**Densities of states near the Fermi level for a set of crystals that contain carbon**

The following values of densities of states near the Fermi level were calculated for 10 crystals that contain carbon with WC, using SIESTA. All structures were relaxed with PBEsol before these calculations. No calculation is involved in the mean atomic mass, which is determined by the formula.

```
crystal            DOS within 0.2 eV of the Fermi level (states/eV per atom)  mean atomic mass (u)
Zr2RuC (P6_3/mmc)                                                      0.678                    74
Ti4Al2CN (P-3m1)                                                       0.448                    34
TaMoCN (P3m1)                                                          0.401                    76
Ta4MoC5 (R-3m)                                                         0.361                    88
TiTa2C3 (P-3m1)                                                        0.311                    74
ZrTa2C3 (P-3m1)                                                        0.282                    82
HfTa2C3 (P-3m1)                                                        0.271                    96
Zr2TaC3 (I4/mmm)                                                       0.239                    67
ZrHfC2 (R-3m)                                                          0.149                    73
SiC (Cm)                                                               0.145                    20
```

Zr2RuC shows the highest density of states near the Fermi level, 0.678 states/eV per atom, while SiC shows the lowest density of states near the Fermi level, 0.145 states/eV per atom. The density of states near the Fermi level and the mean atomic mass show no clear relation in this table. In the series TiTa2C3 0.311 states/eV per atom, ZrTa2C3 0.282 states/eV per atom, HfTa2C3 0.271 states/eV per atom, one element is replaced by the next one down its group, and the density of states near the Fermi level falls at each step.